Mean nearest-neighbour distance and density, crystals of three elements

This table gives 13 crystals of three elements with their mean nearest-neighbour distance and density, calculated in UPET 0.3.1 with PET-OMAD-S. Mean atomic mass is taken from the formula alone.

| crystal | structure | mean nearest-neighbour distance (Å) | mean atomic mass (u) | density (g/cm³) |
|---|---|---|---|---|
| InBiS | P3m1 | 2.91 | 119 | 7.882 |
| Ag5AsBr2 | R-3m | 2.70 | 97 | 7.287 |
| GaAlSb2 | Ima2 | 2.65 | 85 | 4.899 |
| Ti2Zn3Rh3 | Fmmm | 2.60 | 75 | 9.029 |
| BaCd3O4 | Pm-3m | 2.47 | 67 | 7.403 |
| Ca2PbO4 | Pbam | 2.23 | 50 | 6.091 |
| LaNbO4 | C2/c | 1.98 | 49 | 5.864 |
| HfSiO4 | P-4m2 | 1.87 | 45 | 7.516 |
| LaSc3N4 | Pm-3m | 2.36 | 41 | 5.205 |
| ScZrN2 | P4/mmm | 2.25 | 41 | 5.967 |
| CoCuSi4 | R-3m | 2.31 | 39 | 4.870 |
| Ti3NbO8 | P2/m | 1.96 | 30 | 4.730 |
| TiSiO4 | F-43m | 1.65 | 23 | 1.884 |

A higher mean atomic mass generally goes with a larger mean nearest-neighbour distance here, though not in every case. Ca2PbO4 and LaSc3N4 go against this: Ca2PbO4 has the higher mean atomic mass (50 u against 41 u) but the smaller mean nearest-neighbour distance (2.23 Å against 2.36 Å). A further exception is LaNbO4 versus CoCuSi4. Despite the higher mean atomic mass of LaNbO4, 49 u against 39 u, its mean nearest-neighbour distance is smaller, 1.98 Å against 2.31 Å. The largest mean nearest-neighbour distance belongs to InBiS (2.91 Å), the smallest mean nearest-neighbour distance to TiSiO4 (1.65 Å).